**Table of minimum optical phonon frequency and c-axis lattice thermal conductivity at 300 K for crystals that contain selenium**

This table contains 7 crystals that contain selenium together with their minimum optical phonon frequency and c-axis lattice thermal conductivity at 300 K, each calculated with r2SCAN as implemented in the unnamed plane-wave code.

| crystal | structure | min. optical phonon at Γ (cm⁻¹) | c-axis lattice thermal conductivity at 300 K (W/(m K)) |
|---|---|---|---|
| Sr3SeS2 | P-3m1 | 84 | 6.9 |
| Ba3SeS2 | P-3m1 | 62 | 4.6 |
| ZnCu2PbSe4 | I-4 | 58 | 4.8 |
| Zn5Te2Se3 | R3m | 33 | 8.1 |
| ZnCd3Se4 | P3m1 | 28 | 4.6 |
| Zn5Cd2Se7 | R3m | 23 | 4.3 |
| Cd3HgTe2Se2 | P3m1 | 19 | 1.2 |

With some exceptions, the crystals with a higher minimum optical phonon frequency are also those with a higher c-axis lattice thermal conductivity at 300 K. Ba3SeS2 and Zn5Te2Se3 do not follow this trend. Ba3SeS2 has the higher minimum optical phonon frequency (62 cm⁻¹ against 33 cm⁻¹), but its c-axis lattice thermal conductivity at 300 K is lower (4.6 W/(m K) against 8.1 W/(m K)).